This entry covers 8 crystals that contain fluorine. Their widths of the top valence band come from PBEsol calculations run in the unnamed plane-wave code. The mean atomic mass needs no calculation, since the formula alone fixes it.

\begin{tabular}{lrr}
\hline
crystal & top valence band width (eV) & mean atomic mass (u) \\
\hline
HgF2 (fluorite) & 0.3 & 79.5 \\
Rb2LiTlF6 (Fm-3m) & 0.1 & 49.6 \\
ZnF2 (rutile) & 1.2 & 34.5 \\
KZnF3 (cubic perovskite) & 1.8 & 32.3 \\
CaZrF6 (Fm-3m) & 0.2 & 30.7 \\
KF (zinc blende) & 0.2 & 29.0 \\
ScF3 (ReO3 type) & 0.6 & 25.5 \\
MgF2 (rutile) & 0.8 & 20.8 \\
\hline
\end{tabular}

The largest width of the top valence band belongs to KZnF3, and the smallest to Rb2LiTlF6. In this table, the width of the top valence band and the mean atomic mass show no clear relation.